# Crystals of three elements: calculated Poisson's ratio and bulk modulus

The table lists the Poisson's ratio and bulk modulus of 19 crystals of three elements, calculated with PBEsol in the unnamed plane-wave code.

| crystal | structure | Poisson's ratio | bulk modulus (GPa) |
|---|---|---|---|
| TiTa2Mo3 | P4/mmm | 0.38 | 222.7 |
| MgZn2O3 | P6_3mc | 0.36 | 135.6 |
| Ta2VMo3 | P4/mmm | 0.36 | 244.4 |
| Al2CuAg | P-6m2 | 0.34 | 114.6 |
| NbCo4Mo | C2/m | 0.33 | 241.2 |
| Ta4WMo5 | P4/mmm | 0.32 | 258.0 |
| SrZn2O3 | Immm | 0.31 | 130.5 |
| LaAuSi | P6_3mc | 0.30 | 94.5 |
| CoPtSi2 | Pmc2_1 | 0.29 | 206.0 |
| GaAl3As4 | P3m1 | 0.27 | 71.5 |
| ThAl8Pd4 | I4/mmm | 0.27 | 135.4 |
| NbV2C | Cmcm | 0.26 | 261.7 |
| Ta2Al5Cu | P4/mmm | 0.25 | 141.2 |
| WMo7N8 | P3m1 | 0.25 | 369.6 |
| SrGeO3 | cubic perovskite | 0.21 | 180.4 |
| Sc5AlN6 | P-3m1 | 0.21 | 218.5 |
| ZrHf3Si8 | Cm | 0.20 | 138.0 |
| VMoSi4 | C2/m | 0.19 | 201.8 |
| Si7GeC8 | Pm | 0.17 | 217.7 |

The highest bulk modulus here belongs to WMo7N8 (369.6 GPa), and the lowest to GaAl3As4 (71.5 GPa). In this table there is no clear relation between the Poisson's ratio and the bulk modulus. Splitting the table, the 6 crystals that contain molybdenum give a mean bulk modulus of 256.3 GPa, while the others give 157.4 GPa.